### Longitudinal speed of sound, minimum optical phonon frequency, Young's modulus and effective electron mass for a set of crystals that contain arsenic

All values in the table below are results of calculations with r2SCAN in VASP 6.6.1. They give the longitudinal speed of sound, minimum optical phonon frequency, Young's modulus and effective electron mass of 10 crystals that contain arsenic.

| crystal | longitudinal speed of sound (km/s) | min. optical phonon at Γ (cm⁻¹) | Young's modulus (GPa) | electron mass (mₑ) |
|---|---|---|---|---|
| Al4SbAs2P (Pmm2) | 6.0 | 75.3 | 107.88 | 0.293 |
| Al4SbAs2P (P-42m) | 6.0 | 93.0 | 107.08 | 0.223 |
| Al3Sb2As (Imm2) | 5.2 | 71.3 | 90.27 | 0.360 |
| AlGaInAs3 (P3m1) | 4.9 | 50.3 | 97.47 | 0.056 |
| AlInAs2 (P3m1) | 4.9 | 57.9 | 89.29 | 0.082 |
| In3AsP2 (Imm2) | 4.6 | 60.2 | 83.97 | 0.051 |
| AlInSbAs (P3m1) | 4.5 | 46.4 | 76.22 | 0.053 |
| Sr3As2 (R-3c) | 3.8 | 72.1 | 38.63 | 0.207 |
| Sr3As2 (Fdd2) | 3.6 | 62.2 | 35.72 | 0.232 |
| Sr3As2 (Immm) | 3.6 | 69.8 | 31.54 | 0.190 |

Of all crystals listed, Al4SbAs2P (P-42m) has the highest minimum optical phonon frequency (93.0 cm⁻¹) and AlInSbAs the lowest (46.4 cm⁻¹). Crystals with a higher minimum optical phonon frequency tend to have a larger effective electron mass as well. Of Al4SbAs2P (P-42m) and Al3Sb2As, it is Al4SbAs2P (P-42m) that has the higher minimum optical phonon frequency (93.0 cm⁻¹, against 71.3 cm⁻¹ for Al3Sb2As). Its effective electron mass, however, is smaller: 0.223 mₑ against 0.360 mₑ.